For 6 crystals of space group P4/mmm, the Young's modulus, elastic constant C33 and net spin moment per atom given below were calculated at the PBEsol level using the unnamed code.

| crystal | Young's modulus (GPa) | C33 (GPa) | net moment per atom (μB) |
|---|---|---|---|
| In2CoNi | 144.94 | 188.8 | 0.18 |
| Ba2MnFeO6 | 252.05 | 255.2 | 0.67 |
| Al6Co3PtRu2 | 260.44 | 338.2 | 0.03 |
| Mn6AlAuC2 | 290.91 | 380.4 | 1.04 |
| V2AlFe3 | 291.63 | 377.6 | 0.12 |
| ZrCrN2 | 384.53 | 557.2 | 0.71 |

The table shows a tendency for elastic constant C33 and Young's modulus to increase together: where the elastic constant C33 is higher, the Young's modulus is mostly higher. The tendency does not hold for Mn6AlAuC2 and V2AlFe3. Although Mn6AlAuC2 has a higher elastic constant C33 (380.4 GPa, against 377.6 GPa for V2AlFe3), its Young's modulus of 290.91 GPa is lower than the 291.63 GPa of V2AlFe3. The highest elastic constant C33 in the table belongs to ZrCrN2 (557.2 GPa). The lowest belongs to In2CoNi (188.8 GPa).